The maximum gap near the Fermi level, maximum atomic spin moment and defect formation energy shown for the following 7 point defects in crystals that contain gallium were obtained by calculation, with PBE as the method and VASP as the code.

<table>
<tr><th>crystal</th><th>crystal structure</th><th>defect</th><th>max. gap near the Fermi level (eV)</th><th>max. spin moment of an atom (μB)</th><th>defect formation energy (eV)</th></tr>
<tr><td>Y2Al2GaInN6</td><td>P1</td><td>N vacancy (site 1 of 6), cell of 35 atoms</td><td>1.76</td><td>0.116</td><td>3.480</td></tr>
<tr><td>GaAlP2</td><td>P3m1</td><td>Ga vacancy, cell of 35 atoms</td><td>1.25</td><td>0.173</td><td>4.375</td></tr>
<tr><td>LaYAlGaO6</td><td>R3</td><td>Y vacancy, cell of 39 atoms</td><td>4.39</td><td>0.287</td><td>11.809</td></tr>
<tr><td>AlGaIn2O6</td><td>P-6m2</td><td>In vacancy, cell of 29 atoms</td><td>1.70</td><td>0.299</td><td>8.341</td></tr>
<tr><td>Al2Ga3InN6</td><td>Cm</td><td>N interstitial, cell of 25 atoms</td><td>0.62</td><td>0.400</td><td>3.901</td></tr>
<tr><td>GaInO3</td><td>R-3</td><td>Ga vacancy, cell of 39 atoms</td><td>1.21</td><td>0.401</td><td>9.027</td></tr>
<tr><td>AlGa3In4N8</td><td>P-4</td><td>N interstitial, cell of 33 atoms</td><td>0.24</td><td>0.447</td><td>3.716</td></tr>
</table>

In most cases, a crystal whose maximum atomic spin moment is larger has a smaller maximum gap near the Fermi level. One exception is the Y vacancy in LaYAlGaO6. Its maximum atomic spin moment of 0.287 μB is larger than the 0.116 μB of the N vacancy in Y2Al2GaInN6, but its maximum gap near the Fermi level, 4.39 eV, is larger than that of the N vacancy in Y2Al2GaInN6, 1.76 eV.

Each defect is neutral, and its energy is computed for atoms exchanged with the pure elements.